Crystals that contain arsenic and their calculated volume per atom, density and band gap

The table below lists the volume per atom, density and band gap of 13 crystals that contain arsenic, all of which were calculated with LAK in VASP 6.6.1.

| crystal | structure | volume per atom (Å³) | density (g/cm³) | band gap (eV) |
|---|---|---|---|---|
| SrBiAsO6 | P312 | 14.5 | 6.0 | 2.08 |
| Al3SbAs2 | C222 | 25.8 | 3.8 | 1.56 |
| Al5Sb4As | Cm | 29.2 | 4.0 | 1.54 |
| LiZnAs | half-Heusler | 17.9 | 4.6 | 1.53 |
| InBSbAs | R3m | 24.4 | 5.5 | 0.26 |
| NiPtAs | P4/nmm | 14.8 | 12.3 | 0.00 |
| ScAs | rock salt | 21.2 | 4.7 | 0.00 |
| Ni5SiAs | P4/mmm | 12.1 | 7.8 | 0.00 |
| In5Sb3As2 | I-4m2 | 34.4 | 5.3 | 0.00 |
| GaInAsN | Pm | 19.9 | 5.7 | 0.00 |
| Ga3SbAsP | P3m1 | 25.1 | 4.8 | 0.00 |
| NiRhAs | P4/nmm | 13.7 | 9.6 | 0.00 |
| Ga2In2SbAs2P | Pm | 27.8 | 5.0 | 0.00 |

Of all the crystals listed, In5Sb3As2 shows the largest volume per atom (34.4 Å³) and Ni5SiAs the smallest (12.1 Å³). As a rule, though not without exceptions, the crystals with a higher density are those with a smaller volume per atom. An exception to the trend appears when In5Sb3As2 is compared with LiZnAs. The density of In5Sb3As2, 5.3 g/cm³, is higher than that of LiZnAs, 4.6 g/cm³, and still its volume per atom is larger, 34.4 Å³ against 17.9 Å³. Even with its larger volume per atom, In5Sb3As2 ends up denser than LiZnAs. The mean atomic mass of In5Sb3As2 is 109 u, compared with 49 u for LiZnAs, and as density equals mean atomic mass divided by volume per atom, this explains the difference. For the 6 crystals that contain antimony, the mean volume per atom is 27.8 Å³, and for all other crystals in the table it is 16.3 Å³.